We calculated the Young's modulus and density of 9 crystals of space group I4/mmm. The method was LDA, and the program was CP2K. The results are in the table.

```
crystal    Young's modulus (GPa)  density (g/cm³)
MnSi2                        333             5.48
YSc2InN4                     319             5.99
YSc2GaN4                     317             5.54
VCo2Si2                      224             6.37
Sc2SeO2                      112             4.77
Ge3Te2S                      107             6.00
Bi2SeO2                       93             9.68
Pb3SeS2                       90             8.35
SnPb2SeS2                     89             7.55
```

The Young's modulus was highest for MnSi2 (333 GPa) and lowest for SnPb2SeS2 (89 GPa). Young's modulus and density tended to move in opposite directions. A higher Young's modulus usually came with a lower density. The tendency failed for YSc2InN4 and Sc2SeO2. YSc2InN4 had a higher Young's modulus (319 GPa against 112 GPa). But its density of 5.99 g/cm³ was higher than the 4.77 g/cm³ of Sc2SeO2.